### The mean nearest-neighbour distance, Young's modulus, longitudinal speed of sound and bulk modulus of elemental crystals

We calculated the mean nearest-neighbour distance, Young's modulus, longitudinal speed of sound and bulk modulus of 19 elemental crystals using PET-OMAD-S as implemented in UPET. The table below collects the values.

| crystal | mean nearest-neighbour distance (Å) | Young's modulus (GPa) | longitudinal speed of sound (km/s) | bulk modulus (GPa) |
|---|---|---|---|---|
| In (Cmce) | 2.84 | 36.0 | 2.91 | 39.4 |
| Sn (Cmcm) | 2.82 | 36.3 | 3.18 | 34.8 |
| Sn (diamond) | 2.83 | 48.2 | 3.42 | 41.8 |
| Sb (R-3m) | 2.93 | 61.8 | 3.25 | 38.5 |
| Te (P3_221) | 2.94 | 62.2 | 3.19 | 32.5 |
| Ga (Cmce) | 2.48 | 68.2 | 3.89 | 56.8 |
| Ge (Pm-3m) | 2.66 | 70.3 | 4.07 | 71.0 |
| Ta (bcc) | 2.84 | 73.7 | 3.53 | 177.3 |
| Ge (P4_32_12) | 2.48 | 86.9 | 4.13 | 54.8 |
| Ge (diamond) | 2.46 | 98.1 | 4.70 | 64.2 |
| Si (Ia-3) | 2.34 | 101.0 | 7.25 | 84.9 |
| Si (R-3) | 2.36 | 106.7 | 7.22 | 82.4 |
| As (Pm-3m) | 2.69 | 113.1 | 4.72 | 82.1 |
| Mo (bcc) | 2.71 | 247.5 | 6.06 | 258.5 |
| Be (fcc) | 2.24 | 263.6 | 12.26 | 133.9 |
| W (bcc) | 2.73 | 314.4 | 4.83 | 294.7 |
| Re (hcp) | 2.73 | 347.5 | 4.88 | 331.1 |
| Ir (hcp) | 2.71 | 459.8 | 5.13 | 361.2 |
| C (diamond) | 1.54 | 1031.3 | 17.21 | 424.0 |

The bulk modulus and the Young's modulus tended to go up together in this table. Not every pair followed this tendency. Ta had the higher bulk modulus (177.3 GPa against 82.1 GPa for As), yet its Young's modulus was lower: 73.7 GPa against 113.1 GPa. The highest Young's modulus belonged to C (1031.3 GPa), the lowest to In (36.0 GPa).